The table below holds 6 films with (001) faces. Its columns give the ionisation energy and band gap. The values come from calculations with vdW-DF-C09 in SIESTA. The geometries come from an earlier relaxation with PBEsol.

| crystal | crystal structure | film | ionisation energy (eV) | band gap (eV) |
|---|---|---|---|---|
| Si(001) | C2/m | 17.3 Å, H-capped | 4.890 | 0.71 |
| SrZnO2(001) | Pnma | 16.9 Å | 4.995 | 2.04 |
| Mg2ZnO3(001) | C2/m | 5.7 Å | 5.702 | 2.17 |
| TiO2(001) | I4_1/amd | 12.0 Å | 6.072 | 1.37 |
| HfO2(001) | Pbca | 5.0 Å | 7.335 | 3.21 |
| SiGeO4(001) | P2_1 | 21.1 Å | 7.969 | 2.88 |

A higher ionisation energy usually means a larger band gap in this table. The link is a tendency, not an exact one. One exception is TiO2(001) against SrZnO2(001). TiO2(001) has the higher ionisation energy (6.072 eV against 4.995 eV). Yet its band gap is smaller: 1.37 eV against 2.04 eV.